The longitudinal speed of sound and Young's modulus were calculated for 13 crystals that contain indium. The method is PET-MAD-S 1.6. The program is UPET 0.3.1.

```
crystal	structure	longitudinal speed of sound (km/s)	Young's modulus (GPa)
Y2Sc2InN5	Immm	7.59	296.23
LiIn2Ru	Heusler	4.31	102.63
InCuSeS	R3m	3.95	53.17
MgIn2SnAs4	Aem2	4.09	60.19
InCuSn	I4/mmm	3.33	50.96
In4SbP2N	Cm	4.41	78.54
In4Sb3P	P-4m2	3.77	58.87
Ga2In3N5	C2/m	6.46	256.77
LuGaIn2	P4/mmm	3.46	86.56
AgInTe2	P4/mmm	3.37	63.32
Al5InSbAs3P2	Cm	5.46	92.59
Ga5In2As7	Cm	4.46	89.13
AlGaIn4Sb6	Cm	3.74	59.27
```

The Young's modulus ranges from 50.96 GPa for InCuSn to 296.23 GPa for Y2Sc2InN5. The Young's modulus and the longitudinal speed of sound tend to rise together. A higher Young's modulus mostly goes with a higher longitudinal speed of sound. Compare AgInTe2 and InCuSeS. AgInTe2 has a higher Young's modulus, 63.32 GPa against 53.17 GPa. Yet its longitudinal speed of sound is lower, 3.37 km/s against 3.95 km/s. Among the crystals, 3 contain nitrogen. On average, their Young's modulus is 210.51 GPa. The remaining crystals average 71.67 GPa.